**Minimum optical phonon frequency, Poisson's ratio and formation energy of crystals of space group R3**

This table summarizes calculated values of minimum optical phonon frequency, Poisson's ratio and formation energy for 6 crystals of space group R3. Each value comes from r2SCAN, as implemented in the unnamed plane-wave code.

```
crystal,min. optical phonon at Γ (cm⁻¹),Poisson's ratio,formation energy (eV/atom)
Al3GaO6,221.61,0.26,-3.00
Sc2AlN3,171.81,0.32,-1.79
ScGa3O6,164.97,0.31,-2.49
ScGaIn2O6,141.94,0.31,-2.37
GdGa3O6,125.90,0.32,-2.42
MgHf2ZnO6,116.23,0.33,-3.12
```

On the whole, the Poisson's ratio is lower where the minimum optical phonon frequency is higher, although the trend is not strict. Not every pair follows this pattern. Although Sc2AlN3 has a higher minimum optical phonon frequency than ScGaIn2O6, 171.81 cm⁻¹ versus 141.94 cm⁻¹, its Poisson's ratio of 0.32 is higher than that of ScGaIn2O6, which is 0.31.